# Table of band gap and effective electron mass for crystals that contain oxygen

The table below lists the band gap and effective electron mass of 6 crystals that contain oxygen, calculated with MS2 in VASP. These calculations start from structures relaxed with PBEsol. The mean atomic mass is not a result of the calculations. It follows directly from the chemical formula.

| crystal | structure | band gap (eV) | mean atomic mass (u) | electron mass (mₑ) |
|---|---|---|---|---|
| TiSiO4 | P6_3mc | 4.487 | 23.32 | 3.0 |
| Lu2Ti2O7 | Fd-3m | 2.966 | 50.70 | 0.9 |
| LaTaO4 | P-4m2 | 2.192 | 63.98 | 0.8 |
| ZnCO3 | R-3c | 4.092 | 25.08 | 0.7 |
| SnSiO4 | C2 | 3.364 | 35.13 | 0.6 |
| MoTe2O9 | Cmmm | 0.575 | 41.26 | 0.4 |

The largest band gap in the table belongs to TiSiO4, with 4.487 eV. The smallest belongs to MoTe2O9, with 0.575 eV. In general, the higher the mean atomic mass, the smaller the band gap, although the trend is not strict. An exception: Lu2Ti2O7 has a higher mean atomic mass than MoTe2O9 (50.70 u and 41.26 u), but the band gap of Lu2Ti2O7, 2.966 eV, is larger than that of MoTe2O9, 0.575 eV.